# Crystals of space group P4/nmm that contain antimony: calculated density of states near the Fermi level and lattice parameter a

For this exercise we take 11 crystals of space group P4/nmm that contain antimony and tabulate their density of states near the Fermi level and lattice parameter a, values that were calculated with PBEsol using the unnamed plane-wave code.

```
crystal   DOS within 0.2 eV of the Fermi level (states/eV per atom)  a (Å)
LaCrSbO                                                        0.43  4.189
ThSbTe                                                         0.49  4.376
Cu2Sb                                                          0.29  3.958
SrCu2Sb2                                                       0.31  4.520
ThSbSe                                                         0.43  4.231
Sc2Sb                                                          0.88  4.164
LiMgSb                                                         0.18  4.213
YInPt2Sb                                                       0.61  4.730
SmCoSbF                                                        2.64  4.127
ThSbS                                                          0.45  4.139
ZnInSb                                                         0.36  3.976
```

If we compare the density of states near the Fermi level with the lattice parameter a, no clear pattern emerges from these crystals. The series ThSbS 4.139 Å, ThSbSe 4.231 Å, ThSbTe 4.376 Å replaces a single element by the next one down its group, and each step raises the lattice parameter a. The lattice parameter a is largest for YInPt2Sb, at 4.730 Å, and smallest for Cu2Sb, at 3.958 Å.